Calculations with r2SCAN in VASP 6.6.1 gave the work function, surface energy and density of states near the Fermi level shown here. The set covers 11 films with (100) faces.

```
crystal	crystal structure	film	work function (eV)	surface energy (J/m²)	DOS within 0.2 eV of the Fermi level (states/eV per atom)
KHg2(100)	Imma	7.6 Å	2.92	0.298	0.433
Nb2C(100)	Pnma	10.9 Å	3.26	3.293	0.596
Zr3HfN4(100)	Imm2	7.9 Å	3.89	2.616	0.504
SrPd2As2(100)	I4/mmm	8.7 Å	3.90	0.832	0.373
ThPt2Si2(100)	P4/nmm	8.5 Å	4.05	1.532	0.541
ThOsSi3(100)	I4mm	10.5 Å	4.13	1.592	0.373
YPd2Ge2(100)	I4/mmm	6.3 Å	4.26	1.446	0.755
YCuAs2(100)	P4/nmm	3.9 Å	4.34	1.019	0.242
HfCoNiSi2(100)	P4/nmm	5.5 Å	4.63	2.620	0.884
SiC(100)	Pmma	4.5 Å	5.08	1.920	0.440
VO2(100)	Pnma	9.3 Å	5.90	0.549	0.305
```

Top of the range in work function: VO2(100), 5.90 eV. Bottom: KHg2(100), 2.92 eV. The work function gives no useful guide to the density of states near the Fermi level for these crystals. YPd2Ge2(100) and YCuAs2(100) have nearly the same work function, 4.26 eV and 4.34 eV. Their density of states near the Fermi level differs clearly: 0.755 states/eV per atom against 0.242 states/eV per atom.